A table of maximum shift of a host atom, outward shift of the neighbours and defect formation energy for point defects in crystals that contain oxygen

What follows is a table of 13 point defects in crystals that contain oxygen with their maximum shift of a host atom, outward shift of the neighbours and defect formation energy, each value calculated with SevenNet-0+D3(BJ) in SevenNet.

| crystal | crystal structure | defect | max. shift of a host atom (Å) | mean outward shift of neighbours (Å) | defect formation energy (eV) |
|---|---|---|---|---|---|
| Ba3SrTa2O9 | P-3m1 | Ta vacancy, cell of 29 atoms | 0.53 | 0.0 | 16.8 |
| ScInO3 | P6_3/mmc | Sc vacancy, cell of 29 atoms | 0.09 | 0.0 | 14.0 |
| GeSn3O8 | Cmmm | Sn vacancy (site 2 of 2), cell of 23 atoms | 0.13 | 0.1 | 11.9 |
| SnSiO4 | Cmmm | Sn vacancy, +1.5% biaxial strain in the (001) plane, cell of 23 atoms | 0.38 | 0.1 | 8.7 |
| Ba3ZrTi2O9 | Cmm2 | Ba vacancy (site 2 of 2), cell of 29 atoms | 0.09 | 0.1 | 8.7 |
| MgZnO2 | P3m1 | Mg vacancy (site 1 of 3), cell of 47 atoms | 0.14 | 0.1 | 7.0 |
| ZrHf3O8 | P-42m | O vacancy (10-fold site), cell of 23 atoms | 0.22 | -0.1 | 6.7 |
| HfSi2SnO8 | I-4m2 | O vacancy (3-fold site), cell of 35 atoms | 0.67 | -0.1 | 5.6 |
| MgZn4CdO6 | P3m1 | Zn vacancy (site 2 of 4), cell of 35 atoms | 0.39 | 0.4 | 5.3 |
| BaSrTi2O6 | P4mm | O vacancy (site 4 of 4), cell of 29 atoms | 0.21 | 0.1 | 5.1 |
| LiTaO3 | R3c | Li vacancy, cell of 39 atoms | 0.10 | 0.1 | 4.6 |
| Ge2CO2 | I-4m2 | Ge-on-C antisite, −0.5% biaxial strain in the (001) plane, cell of 25 atoms | 0.63 | 0.5 | 0.9 |
| CuRhO2 | R-3m | Cu vacancy, cell of 27 atoms | 0.11 | 0.0 | 0.6 |

In this set of crystals, knowing the maximum shift of a host atom tells you little about the defect formation energy.